For each of 13 crystals that contain chromium, the table shows the bulk modulus and mean nearest-neighbour distance. These figures were computed with PET-OMAD-S, using UPET 0.3.1.

```
crystal     structure  bulk modulus (GPa)  mean nearest-neighbour distance (Å)
CrReO6           P4mm              116.32                                1.736
Li2CrO4          Cmcm               53.82                                1.747
NaLiCrO4         Cmcm               44.12                                1.793
Na3LiCr2O8       Amm2               38.84                                1.817
CrRe2MoO12     I4/mmm              223.12                                1.835
CrW2O9          P-3m1              223.72                                1.843
Cr2B           I4/mcm              266.68                                2.155
VCr3            Fm-3m              229.14                                2.461
VCr         CsCl type              209.53                                2.490
Cr3Mo           Fm-3m              251.44                                2.515
Cr3W            Fm-3m              262.65                                2.524
CrMo        CsCl type              256.23                                2.584
CrW3            Fm-3m              280.30                                2.673
```

The mean nearest-neighbour distance is largest for CrW3, at 2.673 Å, and smallest for CrReO6, at 1.736 Å. There is a broad trend in the table. A higher bulk modulus tends to go with a larger mean nearest-neighbour distance, though not in every case. CrReO6 and Na3LiCr2O8 go against this. Although CrReO6 has the higher bulk modulus of the two (116.32 GPa and 38.84 GPa), its mean nearest-neighbour distance of 1.736 Å is smaller than the 1.817 Å of Na3LiCr2O8.